The table lists the band gap and maximum atomic spin moment of 12 crystals of space group R-3, which we calculate with r2SCAN in GPAW 26.7.0.

| crystal | band gap (eV) | max. spin moment of an atom (μB) |
|---|---|---|
| CuSnO3 | 0.00 | 0.67 |
| NiAuF6 | 0.00 | 1.77 |
| Ba2LaRuO6 | 1.01 | 2.13 |
| NaSc2FeO6 | 1.42 | 2.60 |
| TiCoO3 | 0.99 | 2.60 |
| CdCoC2O6 | 1.53 | 2.64 |
| VCrF6 | 1.07 | 2.78 |
| MnFeBi2O6 | 0.00 | 3.53 |
| TiFeBi2O6 | 0.47 | 3.58 |
| MnSiO3 | 3.54 | 4.39 |
| MnGeO3 | 1.86 | 4.41 |
| MnZnC2O6 | 3.25 | 4.48 |

Of all entries, MnZnC2O6 shows the largest maximum atomic spin moment (4.48 μB) and CuSnO3 the smallest maximum atomic spin moment (0.67 μB). As a tendency, the table pairs a larger band gap with a larger maximum atomic spin moment. The tendency does not hold for Ba2LaRuO6 and MnFeBi2O6. Although Ba2LaRuO6 has the larger band gap of the two, 1.01 eV against 0.00 eV, its maximum atomic spin moment of 2.13 μB is smaller than the 3.53 μB of MnFeBi2O6. The 4 crystals that contain manganese have a mean maximum atomic spin moment of 4.20 μB, the others one of 2.35 μB.